## Table of density, mean nearest-neighbour distance and formation energy for crystals that contain phosphorus

The following density, mean nearest-neighbour distance and formation energy of 6 crystals that contain phosphorus come from calculations I ran in VASP 6.6.1 with PBE. Note on the table: the mean atomic mass is taken from the formula and is not a calculated quantity.

```
crystal,density (g/cm³),mean atomic mass (u),mean nearest-neighbour distance (Å),formation energy (eV/atom)
Cd3AsP (Cmme),5.702,88.6,2.725,0.097
AlGa5Sb3As2P (Pm),4.858,76.8,2.511,-0.235
Ga2SbP (Ima2),4.808,73.0,2.472,-0.213
AlGa2AuP4 (Pm),4.803,60.9,2.376,-0.251
Mn3IrP (P-4m2),8.043,77.6,2.337,0.155
Al3B3AsP5 (Pmm2),2.894,28.6,2.136,-0.221
```

I see a general tendency for formation energy and density to increase together. The tendency does not hold for Ga2SbP and AlGa5Sb3As2P. Although Ga2SbP has the higher formation energy, -0.213 eV/atom compared with -0.235 eV/atom, its density of 4.808 g/cm³ is lower than the 4.858 g/cm³ of AlGa5Sb3As2P. I find a mean formation energy of -0.236 eV/atom for the 3 crystals that contain aluminium and of 0.013 eV/atom for the remainder. I find the largest value of formation energy for Mn3IrP, 0.155 eV/atom, and the smallest for AlGa2AuP4, -0.251 eV/atom.